Calculated defect formation energy and outward shift of the neighbours of zinc vacancies

Calculations with PET-OMat-S in UPET give the defect formation energy and outward shift of the neighbours of the 7 zinc vacancies listed below.

\begin{tabular}{lrrrr}
\hline
crystal & crystal structure & defect & defect formation energy (eV) & mean outward shift of neighbours (Å) \\
\hline
MgZn3O4 & Cm & Zn vacancy (site 3 of 3), −2.4\% biaxial strain in the (11-20) plane, cell of 31 atoms & 5.35 & 0.130 \\
CdZnS2 & P3m1 & Zn vacancy (site 2 of 2), cell of 31 atoms & 3.83 & 0.080 \\
Mg3ZnSe4 & R-3m & Zn vacancy, cell of 31 atoms & 2.25 & 0.042 \\
Ta4Zn5 & I4/mmm & Zn vacancy (14-fold site), cell of 26 atoms & 1.55 & -0.020 \\
HfZn2 & cubic Laves & Zn vacancy, cell of 23 atoms & 1.36 & -0.089 \\
MgZn2 & cubic Laves & Zn vacancy, cell of 23 atoms & 0.17 & -0.094 \\
Zn3TeSeS & P3m1 & Zn vacancy (next to 4 Te), cell of 35 atoms & 1.39 & -0.244 \\
\hline
\end{tabular}

Of all entries, the Zn vacancy in MgZn3O4 shows the largest outward shift of the neighbours and the Zn vacancy in Zn3TeSeS the smallest outward shift of the neighbours. As a rule, though not without exceptions, a larger outward shift of the neighbours goes with a higher defect formation energy in this table. The Zn vacancy in HfZn2 and the Zn vacancy in Zn3TeSeS go against the tendency. With -0.089 Å against -0.244 Å, the outward shift of the neighbours of the Zn vacancy in HfZn2 is larger, while its defect formation energy, 1.36 eV, is lower than that of the Zn vacancy in Zn3TeSeS, 1.39 eV.